The table below lists the formation energy, band gap, volume per atom and effective electron mass of 6 crystals of space group Amm2, all calculated with PBE in CP2K 2026.2.

| crystal | formation energy (eV/atom) | band gap (eV) | volume per atom (Å³) | electron mass (mₑ) |
|---|---|---|---|---|
| AlIn3P4 | −0.36 | 0.898 | 25.118 | 0.082 |
| MgZnGe4O10 | −1.59 | 1.414 | 11.301 | 0.232 |
| Ga4Tl4TeSe6S | −0.56 | 0.537 | 28.179 | 0.353 |
| LaNbPb2O6 | −2.16 | 2.667 | 18.870 | 0.578 |
| Ba2SrTi3O9 | −3.12 | 2.233 | 13.238 | 0.816 |
| Ba2HfTiO6 | −3.27 | 2.773 | 14.266 | 0.837 |

In most cases, a crystal with a higher formation energy showed a smaller band gap. Against this tendency, the band gap of AlIn3P4 (0.898 eV) was larger than that of Ga4Tl4TeSe6S (0.537 eV), even though AlIn3P4 had the higher formation energy (−0.36 eV/atom against −0.56 eV/atom). Of the crystals in the table, Ba2HfTiO6 had the largest band gap (2.773 eV) and Ga4Tl4TeSe6S the smallest band gap (0.537 eV).